**Overview of defect formation energy, density of states near the Fermi level and outward shift of the neighbours for point defects in crystals that contain tellurium**

For 11 point defects in crystals that contain tellurium we calculated the defect formation energy, density of states near the Fermi level and outward shift of the neighbours with PBEsol in the unnamed code, and the results are in the table below.

| crystal | crystal structure | defect | defect formation energy (eV) | DOS within 0.4 eV of the Fermi level (states/eV per atom) | mean outward shift of neighbours (Å) |
|---|---|---|---|---|---|
| PdTe2 | CdI2 type | Pd vacancy, cell of 26 atoms | 0.60 | 0.47 | 0.2 |
| NbTe2 | C2/m | Te vacancy (site 2 of 3), cell of 26 atoms | 1.54 | 0.47 | 0.1 |
| GeSb2Te4 | R-3m | Ge vacancy, cell of 27 atoms | 0.63 | 0.45 | -0.1 |
| Cr5Te8 | C2/m | Te vacancy (site 1 of 3), cell of 25 atoms | 2.15 | 0.43 | 0.1 |
| GeSn2Te4 | C2/m | Ge vacancy, cell of 34 atoms | 0.42 | 0.42 | 0.0 |
| Re3SnTe4S4 | R3m | Sn-on-Te antisite (next to 2 Re and 1 Sn), cell of 24 atoms | 0.82 | 0.41 | 0.0 |
| ReMoTe2S2 | Imm2 | S-on-Mo antisite, cell of 24 atoms | 3.15 | 0.40 | -0.3 |
| Ir3Te4Se4 | P-1 | Ir-on-Te antisite (site 2 of 2), cell of 33 atoms | 2.42 | 0.40 | -0.1 |
| Ag3BiTe4 | C2/m | Te vacancy (next to 4 Ag and 2 Bi), cell of 23 atoms | 1.12 | 0.39 | 0.0 |
| SnSb2Te2S2 | R-3m | Sn-on-Te antisite, cell of 28 atoms | -0.58 | 0.34 | -0.1 |
| Ga2In2Te5S | Cm | In vacancy (next to 1 S and 3 Te), cell of 29 atoms | 1.35 | 0.21 | -0.1 |

- There is a rough trend that the density of states near the Fermi level is higher where the outward shift of the neighbours is larger.
- The Te vacancy in Ag3BiTe4 and the Ge vacancy in GeSb2Te4 go the other way. Although the outward shift of the neighbours of the Te vacancy in Ag3BiTe4 (0.0 Å) is larger than that of the Ge vacancy in GeSb2Te4 (-0.1 Å), the density of states near the Fermi level of the Te vacancy in Ag3BiTe4 (0.39 states/eV per atom) is lower than that of the Ge vacancy in GeSb2Te4 (0.45 states/eV per atom).
- If we split the table, the 4 crystals that contain sulfur average 0.34 states/eV per atom in density of states near the Fermi level, and the remaining ones 0.43 states/eV per atom.

All defects here are neutral. Their energies assume that atoms are exchanged with the pure elements.